Computed minimum optical phonon frequency, maximum zone-centre phonon frequency without LO shift, refractive index and band gap for a set of crystals that contain cadmium

The minimum optical phonon frequency, maximum zone-centre phonon frequency without LO shift, refractive index and band gap given here for 6 crystals that contain cadmium were obtained by calculation, with r2SCAN as the method and the unnamed code as the code.

\begin{tabular}{lrrrrr}
\hline
crystal & structure & min. optical phonon at Γ (cm⁻¹) & max. phonon at Γ, no LO shift (cm⁻¹) & long-wavelength refractive index & band gap (eV) \\
\hline
MgCd3Se2S2 & Cmm2 & 47.4 & 324.83 & 2.316 & 1.7 \\
Mg2Zn2CdSe5 & Imm2 & 40.1 & 335.71 & 2.331 & 2.0 \\
MgCdGe2P4 & I-4 & 82.6 & 384.16 & 3.082 & 1.8 \\
Li2CdSnS4 & Pmn2\_1 & 43.6 & 396.29 & 2.141 & 2.5 \\
CdF2 & P4\_2/mnm & 15.6 & 463.49 & 1.556 & 3.6 \\
BeCdSeS & Pmm2 & 85.5 & 510.03 & 2.398 & 2.0 \\
\hline
\end{tabular}

The largest band gap in this set belongs to CdF2 (3.6 eV), and the smallest band gap belongs to MgCd3Se2S2 (1.7 eV). As a broad tendency, the crystals with a larger band gap are also the ones with a higher maximum zone-centre phonon frequency without LO shift, though not in every case. A counterexample appears with Li2CdSnS4 and BeCdSeS: with 2.5 eV against 2.0 eV, Li2CdSnS4 has the larger band gap, and still its maximum zone-centre phonon frequency without LO shift is lower, at 396.29 cm⁻¹ compared with 510.03 cm⁻¹. Averaged over the 3 crystals that contain magnesium, the band gap is 1.8 eV. For the rest of the table the mean is 2.7 eV.